Crystals that contain gallium compared by mean nearest-neighbour distance, density and formation energy

Here are 10 crystals that contain gallium with their mean nearest-neighbour distance, density and formation energy, all calculated with PBEsol in VASP.

| crystal | mean nearest-neighbour distance (Å) | density (g/cm³) | formation energy (eV/atom) |
|---|---|---|---|
| Ga5Hg (P-6m2) | 2.941 | 8.0 | 0.050 |
| GaIn2Sb2As (C2/m) | 2.791 | 7.0 | −0.001 |
| Ga2InSb3 (Cmc2_1) | 2.675 | 5.6 | −0.091 |
| GaIn3BiAs3 (Amm2) | 2.627 | 6.0 | −0.074 |
| Cs4VGaCl12 (R-3m) | 2.562 | 3.4 | −1.563 |
| GaCu2BiSe4 (I-4) | 2.456 | 6.2 | −0.274 |
| Ga12BiSb4AsP6 (Cm) | 2.424 | 5.2 | −0.183 |
| Al2Ga2AsP3 (Fmm2) | 2.373 | 3.6 | −0.454 |
| Ga7InP8 (P3m1) | 2.367 | 4.3 | −0.356 |
| La2ScGaO6 (P2_1/c) | 2.082 | 6.5 | −3.229 |

On the whole, the mean nearest-neighbour distance rises with the formation energy: where the formation energy is higher, the mean nearest-neighbour distance tends to be larger too. Ga12BiSb4AsP6 and Cs4VGaCl12 go against this: Ga12BiSb4AsP6 has the higher formation energy (−0.183 eV/atom against −1.563 eV/atom), yet its mean nearest-neighbour distance is smaller, 2.424 Å against 2.562 Å.